This entry collects 13 crystals that contain cobalt. For each one I list the bulk modulus, density and mean nearest-neighbour distance, calculated in MACE 0.3.16 at the MACE-MPA-0 level.

\begin{tabular}{lrrr}
\hline
crystal & bulk modulus (GPa) & density (g/cm³) & mean nearest-neighbour distance (Å) \\
\hline
CoPdSi2 (P2\_1/m) & 164.02 & 7.0 & 2.32 \\
BeCo2O3 (Imm2) & 126.54 & 4.7 & 1.78 \\
Co6NiRuSi16 (Fm-3m) & 179.58 & 5.0 & 2.33 \\
CoNi2RuSi4 (Pm) & 168.61 & 6.5 & 2.32 \\
Co2Ni2RuSi10 (Imm2) & 177.00 & 5.0 & 2.34 \\
MnFeCo3Ni3 (R-3m) & 185.93 & 8.5 & 2.52 \\
Co7W3Mo3 (R3m) & 245.42 & 12.7 & 2.46 \\
CoWGe (P3\_112) & 238.58 & 13.0 & 2.54 \\
Al5Co3 (Im-3m) & 156.38 & 5.2 & 2.53 \\
Al8CoCu2Pt (C222) & 131.12 & 5.5 & 2.52 \\
Ta3Co2WMo3 (R3) & 209.98 & 13.5 & 2.67 \\
CoPt (Pmma) & 229.14 & 15.7 & 2.61 \\
CoNi4Si10 (R-3m) & 173.55 & 4.8 & 2.33 \\
\hline
\end{tabular}

- Crystals with a higher density mostly have a higher bulk modulus as well, though not in every case.
- I note CoPdSi2 as an exception. Against Co6NiRuSi16, it has the higher density (7.0 g/cm³ against 5.0 g/cm³), while its bulk modulus is lower (164.02 GPa against 179.58 GPa).
- Al8CoCu2Pt and CoNi4Si10 also go against the trend. Al8CoCu2Pt has the higher density of the two (5.5 g/cm³ against 4.8 g/cm³), but its bulk modulus is lower than that of CoNi4Si10 (131.12 GPa against 173.55 GPa).